Values of minimum direct gap and effective hole mass for 7 crystals that contain oxygen are given below. They were calculated with SIESTA at the PW91 level. The geometries used here come from a prior LDA relaxation.

| crystal | minimum direct gap (eV) | hole mass (mₑ) |
|---|---|---|
| ZrPbBi2O6 (R3) | 2.3 | 0.83 |
| HfPbBi2O6 (R3) | 2.4 | 0.87 |
| SnPbBi2O6 (R3) | 2.3 | 1.30 |
| AlGaO3 (R3c) | 4.3 | 1.48 |
| TiPbBi2O6 (R3) | 2.3 | 0.88 |
| Mg3Zn5O8 (Pm) | 1.8 | 0.77 |
| ZrTi2Pb3O9 (P4mm) | 1.9 | 0.49 |

AlGaO3 and ZrTi2Pb3O9 mark the two ends of the effective hole mass range. The value is 1.48 mₑ for AlGaO3 and 0.49 mₑ for ZrTi2Pb3O9. The effective hole mass and the minimum direct gap tend to increase together in this table.

SnPbBi2O6 and HfPbBi2O6 go against this tendency. SnPbBi2O6 has the larger effective hole mass of the two (1.30 mₑ against 0.87 mₑ). Yet its minimum direct gap is smaller: 2.3 eV against 2.4 eV. Down the group, with only one element changed, the effective hole mass changes direction along the way: TiPbBi2O6 0.88 mₑ, ZrPbBi2O6 0.83 mₑ, HfPbBi2O6 0.87 mₑ.